**The elastic constant C12 and mean nearest-neighbour distance of crystals of space group R-3m**

The table lists 8 crystals of space group R-3m with their elastic constant C12 and mean nearest-neighbour distance. All values were calculated with r2SCAN+D3(BJ) in VASP.

| crystal | C12 (GPa) | mean nearest-neighbour distance (Å) |
|---|---|---|
| As3P | 46.9 | 2.38 |
| As | 45.9 | 2.52 |
| BaTl2O2 | 43.1 | 2.63 |
| SrTl2O2 | 39.1 | 2.55 |
| SnS2 | 33.5 | 2.57 |
| SnTe2 | 29.0 | 2.97 |
| SnSe2 | 27.2 | 2.71 |
| La2GeBr2 | 20.2 | 3.07 |

The mean nearest-neighbour distance and the elastic constant C12 tend to move in opposite directions. A larger mean nearest-neighbour distance usually comes with a lower elastic constant C12. BaTl2O2 and SrTl2O2 go against this. BaTl2O2 has a larger mean nearest-neighbour distance (2.63 Å against 2.55 Å), yet its elastic constant C12 is higher (43.1 GPa against 39.1 GPa). The mean nearest-neighbour distance is largest for La2GeBr2 (3.07 Å) and smallest for As3P (2.38 Å). Consider the series SnS2 2.57 Å, SnSe2 2.71 Å, SnTe2 2.97 Å. One element moves down its group, and the mean nearest-neighbour distance goes up each time.